Listed here are the elastic constant C11, maximum zone-centre phonon frequency without LO shift and elastic constant C12 of 11 crystals that contain germanium, each value calculated with r2SCAN in VASP.

| crystal | structure | C11 (GPa) | max. phonon at Γ, no LO shift (cm⁻¹) | C12 (GPa) |
|---|---|---|---|---|
| NiGe2 | fluorite | 167.7 | 203.9 | 101 |
| MgGeN2 | R3m | 284.9 | 836.6 | 94 |
| GeC | P3m1 | 425.8 | 784.3 | 89 |
| Cd2GeO4 | I-42d | 101.3 | 744.3 | 82 |
| GaGe | zinc blende | 57.0 | 197.8 | 59 |
| InGe | zinc blende | 43.8 | 168.6 | 48 |
| SiGe | R-3m | 178.4 | 475.9 | 44 |
| HfSiGe2 | P-4m2 | 94.1 | 334.1 | 40 |
| BaAlGe | P-6m2 | 111.5 | 343.8 | 28 |
| Si2GeSn | P-4m2 | 146.3 | 381.9 | 22 |
| CsGeCl3 | cubic perovskite | 64.1 | 119.8 | 14 |

I find that a higher maximum zone-centre phonon frequency without LO shift usually goes with a higher elastic constant C11 here. I note Cd2GeO4 and NiGe2 as one departure from the rule. The maximum zone-centre phonon frequency without LO shift of Cd2GeO4 (744.3 cm⁻¹) is higher than that of NiGe2 (203.9 cm⁻¹), and still its elastic constant C11, 101.3 GPa, is lower than 167.7 GPa. In this table the highest maximum zone-centre phonon frequency without LO shift belongs to MgGeN2, with 836.6 cm⁻¹, and the lowest maximum zone-centre phonon frequency without LO shift to CsGeCl3, with 119.8 cm⁻¹.